Below are the mean nearest-neighbour distance and surface energy of 13 films that contain selenium. All values come from SevenNet-l3i5+D3(BJ) calculations run in SevenNet.

<table>
<tr><th>crystal</th><th>crystal structure</th><th>film</th><th>mean nearest-neighbour distance (Å)</th><th>surface energy (J/m²)</th></tr>
<tr><td>CaSe(110)</td><td>rock salt</td><td>8.4 Å</td><td>2.851</td><td>1.01</td></tr>
<tr><td>Mg4TeSe3(010)</td><td>Cm</td><td>6.4 Å</td><td>2.544</td><td>0.63</td></tr>
<tr><td>Mg2ZnHgSe4(010)</td><td>Cm</td><td>4.2 Å</td><td>2.475</td><td>0.44</td></tr>
<tr><td>MgCdSeS(11-20)</td><td>R3m</td><td>8.4 Å</td><td>2.460</td><td>0.61</td></tr>
<tr><td>MgZnSe2(11-20)</td><td>R3m</td><td>10.2 Å</td><td>2.456</td><td>0.63</td></tr>
<tr><td>Mg3Se2S(100)</td><td>I-4m2</td><td>6.2 Å</td><td>2.455</td><td>0.75</td></tr>
<tr><td>InCuSe2(110)</td><td>I-42d</td><td>4.2 Å</td><td>2.439</td><td>0.47</td></tr>
<tr><td>Mg2SeS(11-20)</td><td>R3m</td><td>8.3 Å</td><td>2.424</td><td>0.72</td></tr>
<tr><td>Bi2SeO2(100)</td><td>I4/mmm</td><td>5.8 Å</td><td>2.406</td><td>1.02</td></tr>
<tr><td>Zn4Se3S(11-20)</td><td>R3m</td><td>9.8 Å</td><td>2.377</td><td>0.62</td></tr>
<tr><td>Zn2SeS(010)</td><td>Pmc2_1</td><td>13.4 Å</td><td>2.350</td><td>0.56</td></tr>
<tr><td>Zn5TeSe2S2(100)</td><td>I-4m2</td><td>4.0 Å</td><td>2.346</td><td>0.49</td></tr>
<tr><td>LaCuSeO(100)</td><td>P4/nmm</td><td>6.0 Å</td><td>2.332</td><td>1.06</td></tr>
</table>

No consistent trend links the mean nearest-neighbour distance to the surface energy across these crystals.